The net spin moment per atom, formation energy and volume per atom of 11 crystals that contain manganese are given in the table below. None of these values is measured: each was calculated with PBE in VASP.

| crystal | net moment per atom (μB) | formation energy (eV/atom) | volume per atom (Å³) |
|---|---|---|---|
| K2Mn5Sn3 (I4/mmm) | 1.173 | 0.11 | 24.4 |
| MnGa6Fe6 (Immm) | 1.162 | -0.15 | 13.8 |
| VMn6Sn6 (P6/mmm) | 0.865 | 0.06 | 17.3 |
| Mn19Cr4B2C4 (Imm2) | 0.337 | -0.13 | 9.8 |
| Y4Ti2MnCuO12 (P-1) | 0.200 | -2.95 | 11.7 |
| Y3Mn13B2 (C222) | 0.192 | -0.04 | 13.7 |
| Y3MnB7 (Cmcm) | 0.014 | -0.61 | 11.4 |
| TaNb2Mn3B3 (Pmma) | 0.010 | -0.56 | 11.2 |
| Ba4Mn2Cd3As6 (Cmcm) | 0.008 | -0.63 | 27.8 |
| LaMnPtGe2 (P4/nmm) | 0.000 | -0.60 | 19.4 |
| MgMn2O4 (Fddd) | 0.000 | -2.01 | 11.2 |

The data suggest that the formation energy tends to increase with the net spin moment per atom, even if not every crystal follows this. Y4Ti2MnCuO12 and LaMnPtGe2 are a case where the tendency fails, since Y4Ti2MnCuO12 has the larger net spin moment per atom (0.200 μB compared with 0.000 μB) but a formation energy that is lower (-2.95 eV/atom compared with -0.60 eV/atom).